Films with (001) faces: band gap, ionisation energy and electron affinity

For 8 films with (001) faces, the table gives band gap, ionisation energy and electron affinity as calculated with PBEsol in CP2K.

| crystal | crystal structure | film | band gap (eV) | ionisation energy (eV) | electron affinity (eV) |
|---|---|---|---|---|---|
| Al2SiO5(001) | Cmcm | 4.5 Å | 2.8 | 5.32 | 2.5 |
| TaSeN(001) | P2_1/c | 5.6 Å | 0.3 | 5.63 | 5.3 |
| Si(001) | diamond | 16.3 Å, H-capped | 0.9 | 4.83 | 3.9 |
| HfO2(001) | rutile | 4.8 Å | 2.6 | 4.68 | 2.1 |
| ScTaO4(001) | P2/c | 10.2 Å | 3.3 | 6.85 | 3.5 |
| Ge(001) | diamond | 10.0 Å, H-capped | 1.0 | 4.80 | 3.8 |
| NiWO4(001) | P2/c | 7.4 Å | 0.3 | 6.39 | 6.0 |
| NaZnF3(001) | Pnma | 5.4 Å | 3.9 | 7.12 | 3.3 |

NiWO4(001) has the largest electron affinity, 6.0 eV, and HfO2(001) the smallest, 2.1 eV. Crystals with a larger electron affinity mostly have a smaller band gap. ScTaO4(001) and HfO2(001) run against this: ScTaO4(001) has the larger electron affinity (3.5 eV against 2.1 eV), yet its band gap is larger (3.3 eV against 2.6 eV).